### Calculated density, minimum direct gap and volume per atom of crystals that contain bromine

The table below lists the density, minimum direct gap and volume per atom of 14 crystals that contain bromine, as calculated with r2SCAN in GPAW 26.7.0. The mean atomic mass is obtained from the formula, not from the computational results.

```
crystal          structure  mean atomic mass (u)  density (g/cm³)  minimum direct gap (eV)  volume per atom (Å³)
Ag3SBr                  R3                    87             6.44                      1.3                22.452
Tl2IBr              P4/mmm                   154             6.27                      2.1                40.768
CuBr              wurtzite                    72             5.20                      0.9                22.903
Ba2BrN                R-3m                    92             5.16                      1.3                29.680
Tl3SbBr6             Fm-3m                   121             5.09                      1.0                39.593
Cs2PtBr6             Fm-3m                   104             4.95                      1.6                35.031
RbPbI2Br              Pmmm                   125             4.62                      2.6                45.039
CsPbBr3   cubic perovskite                   116             4.59                      2.0                41.934
RbCdBr3           P6_3/mmc                    88             4.29                      3.4                33.839
RbCdBr3             P6_3mc                    88             4.29                      3.4                33.843
CsBrO3                 R3m                    52             4.28                      4.4                20.216
K2SnBr6              Fm-3m                    75             3.74                      1.6                33.351
NaBrO3                 R3m                    30             3.15                      3.8                15.920
NaCaBr3   cubic perovskite                    61             2.79                      4.1                36.030
```

A larger minimum direct gap is usually accompanied by a lower density in this table. Not every pair follows the trend. RbPbI2Br, whose minimum direct gap is larger than that of K2SnBr6 (2.6 eV versus 1.6 eV), has a density of 4.62 g/cm³, which is higher than the 3.74 g/cm³ found for K2SnBr6. Similarly, whereas Tl2IBr has a larger minimum direct gap than Tl3SbBr6 (2.1 eV and 1.0 eV respectively), the density of Tl2IBr is higher than that of Tl3SbBr6, with values of 6.27 g/cm³ and 5.09 g/cm³. The minimum direct gap ranges from 0.9 eV for CuBr to 4.4 eV for CsBrO3.